Calculated densities of states near the Fermi level of crystals of three elements

The densities of states near the Fermi level of 10 crystals of three elements appear in the table that follows. They come from calculations with rSCAN, carried out in Quantum ESPRESSO 7.5. All geometries were taken from earlier relaxations with PBEsol. Unlike the other columns, the mean atomic mass needs no calculation beyond the formula itself.

\begin{tabular}{lrrr}
\hline
crystal & structure & DOS within 0.2 eV of the Fermi level (states/eV per atom) & mean atomic mass (u) \\
\hline
Mg2CuO3 & Immm & 0.108 & 26.7 \\
ScTi3N4 & Cmmm & 0.360 & 30.6 \\
ScTi3O4 & Cmmm & 0.516 & 31.6 \\
Ca2CuO3 & Immm & 0.112 & 31.9 \\
NbAlC2 & P-6m2 & 0.246 & 36.0 \\
Ti3MnS6 & R-3 & 0.338 & 39.1 \\
CdCuO2 & P3m1 & 0.433 & 52.0 \\
Y2PCl3 & P4/mmm & 0.171 & 52.5 \\
Mn3Co3Ni2 & P4mm & 0.571 & 57.4 \\
ZrTaSi4 & F222 & 0.207 & 64.1 \\
\hline
\end{tabular}

The highest density of states near the Fermi level in the table belongs to Mn3Co3Ni2, at 0.571 states/eV per atom, and the lowest to Mg2CuO3, at 0.108 states/eV per atom. No clear tendency links the densities of states near the Fermi level to the mean atomic masses of these crystals. Taking the 3 crystals that contain titanium on their own, we find a mean density of states near the Fermi level of 0.405 states/eV per atom. For the remainder the mean is 0.264 states/eV per atom.